Crystals that contain tantalum and their effective hole masses

For 11 crystals that contain tantalum we calculated the effective hole masses with r2SCAN in VASP, and the table collects those values. Before these calculations, the crystal structures had already been relaxed with LDA. The mean atomic mass isn't something we calculated. It follows directly from the formula.

```
crystal            mean atomic mass (u)  hole mass (mₑ)
TaMnAlCo (F-43m)                  80.45             0.7
Ta2O5 (Pbam)                      63.13             4.9
Ca2TaBiO6 (I4/m)                  56.61             0.5
YTaO4 (P-4m2)                     55.64             1.3
YTaO4 (I-4m2)                     55.64             2.8
ScTaO4 (P-4m2)                    48.32             1.2
ScTaO4 (I-4m2)                    48.32             1.7
TaVSb2O10 (Cm)                    45.39             2.2
TaVO5 (Pm)                        44.56             1.8
K2Li8TaNbO10 (P1)                 25.80             2.2
Li7TaO6 (R3)                      23.25             1.2
```

Among these crystals, Ta2O5 has the largest effective hole mass, 4.9 mₑ, while Ca2TaBiO6 has the smallest, 0.5 mₑ. If you try to match mean atomic mass against effective hole mass, nothing systematic comes out here. Compare Ca2TaBiO6 and YTaO4 (I-4m2). Their mean atomic mass is nearly the same, 56.61 u and 55.64 u, but their effective hole mass differs clearly, 0.5 mₑ against 2.8 mₑ.